We consider 13 crystals of space group Fm-3m. For each of them, volume per atom and elastic constant C44 were calculated with PBEsol, using GPAW 26.7.0.

<table>
<tr><th>crystal</th><th>volume per atom (Å³)</th><th>C44 (GPa)</th></tr>
<tr><td>BaCa3</td><td>44.05</td><td>16</td></tr>
<tr><td>SrTi2PbO6</td><td>11.97</td><td>106</td></tr>
<tr><td>Rb2SnCl6</td><td>28.35</td><td>9</td></tr>
<tr><td>Cs2SnCl6</td><td>30.59</td><td>8</td></tr>
<tr><td>Rb2MnF6</td><td>16.84</td><td>11</td></tr>
<tr><td>K2NaInF6</td><td>15.76</td><td>16</td></tr>
<tr><td>K2SnCl6</td><td>27.11</td><td>10</td></tr>
<tr><td>K2TaSbO6</td><td>12.54</td><td>102</td></tr>
<tr><td>Cs2NaYCl6</td><td>30.11</td><td>9</td></tr>
<tr><td>Li3Mg</td><td>20.15</td><td>15</td></tr>
<tr><td>K2NbSbO6</td><td>12.51</td><td>100</td></tr>
<tr><td>Cs2NaInCl6</td><td>28.79</td><td>10</td></tr>
<tr><td>Cs2CdPbBr6</td><td>36.39</td><td>6</td></tr>
</table>

The volume per atom and the elastic constant C44 are roughly opposed here. A larger volume per atom generally comes with a lower elastic constant C44. An exception to the trend: BaCa3 has a larger volume per atom than Rb2SnCl6 (44.05 Å³ against 28.35 Å³), but a higher elastic constant C44 (16 GPa against 9 GPa).